The formation energy and elastic constant C33 of crystals of space group R-3m

Calculated values of the formation energy and elastic constant C33 are given below for 13 crystals of space group R-3m. They were obtained with SevenNet-0, using SevenNet.

| crystal | formation energy (eV/atom) | C33 (GPa) |
|---|---|---|
| Ba4MgCdSn2 | −0.490 | 37 |
| AlCu | −0.149 | 247 |
| Ca2TeO | −2.011 | 88 |
| NaPd4Sb2 | −0.460 | 59 |
| Na2V3Cl8 | −1.438 | 36 |
| Nb2Mn3Mo | −0.146 | 245 |
| Zn2AlGa3O8 | −2.015 | 295 |
| Nb7Pt6 | −0.445 | 302 |
| Ni5Cu3 | 0.018 | 317 |
| LiBiTe2 | −0.564 | 50 |
| Ba2TeO | −2.030 | 86 |
| Zn2Al3InO8 | −2.329 | 322 |
| Mg8As4BrCl3 | −0.987 | 80 |

For these crystals, knowledge of the elastic constant C33 gives no clear indication of the formation energy. A mean elastic constant C33 of 288 GPa is obtained for the 3 crystals that contain aluminium, as compared with 130 GPa for the others.